Crystals of space group R3, computed band gap, mean nearest-neighbour distance and density

The table lists band gap, mean nearest-neighbour distance and density for 11 crystals of space group R3. All values were calculated with PBEsol in GPAW 26.7.0.

```
crystal,band gap (eV),mean nearest-neighbour distance (Å),density (g/cm³)
Na7Pt4Sb,0.00,2.73,5.727
Ru4Ge3Pb,0.00,2.50,11.305
TiZnSb2S6,0.69,2.41,4.327
FeCo3Si4,0.00,2.29,6.687
Pd4Se3S5,0.00,2.29,6.402
Zr3Hf3C2N2,0.00,2.25,10.006
YSc3O6,4.27,2.09,4.261
AlBi3O6,2.18,2.06,8.871
AlGa2InO6,2.57,1.95,6.143
Sc2FeCoO6,0.58,1.95,4.837
CaAlSnBO6,3.02,1.68,4.119
```

YSc3O6 and AlBi3O6 have nearly the same mean nearest-neighbour distance, 2.09 Å and 2.06 Å. Their band gap differs clearly: 4.27 eV against 2.18 eV. Where the mean nearest-neighbour distance is larger, the band gap is mostly smaller. Compare TiZnSb2S6 and Zr3Hf3C2N2. For TiZnSb2S6, the mean nearest-neighbour distance is 2.41 Å, for Zr3Hf3C2N2 it is 2.25 Å. So the mean nearest-neighbour distance of TiZnSb2S6 is larger. But the band gap of TiZnSb2S6, 0.69 eV, is larger than that of Zr3Hf3C2N2, 0.00 eV.